### Calculated values of gap between filled and empty levels and substitution energy for point defects in crystals that contain cadmium

This brief records the gap between filled and empty levels and substitution energy calculated for 7 point defects in crystals that contain cadmium. All values came from PBE+D3(BJ) calculations run in GPAW 26.7.0.

```
crystal,crystal structure,defect,gap between filled and empty levels (eV),substitution energy (eV)
CdMoTeO6,P-42_1m,"Zn-doped, cell of 36 atoms",3.001,-0.367
CdCl2,R-3m,"Zn-doped, cell of 36 atoms",3.454,0.103
CdHgBr4,P-4m2,"Te-doped, +0.75% biaxial strain in the (001) plane, cell of 24 atoms",0.275,1.718
MgCdI2Br2,Pmm2,"Se-doped, cell of 24 atoms",0.000,1.867
CdHgI4,P-4m2,"Te-doped, cell of 24 atoms",0.172,1.934
CdHgI2Br2,P-4m2,"S-doped, cell of 24 atoms",0.000,1.945
CdI2,P6_3mc,"Se-doped, cell of 24 atoms",0.000,1.959
```

The substitution energy was highest for Se-doped CdI2, with 1.959 eV, and lowest for Zn-doped CdMoTeO6, with -0.367 eV. In general, the substitution energy was lower where the gap between filled and empty levels was larger. Zn-doped CdCl2 (gap between filled and empty levels 3.454 eV, substitution energy 0.103 eV) and Zn-doped CdMoTeO6 (gap between filled and empty levels 3.001 eV, substitution energy -0.367 eV) did not fit: the crystal with the larger gap between filled and empty levels had the higher substitution energy. For the 4 entries that contain iodine, the mean substitution energy came to 1.926 eV. For the others it came to 0.485 eV.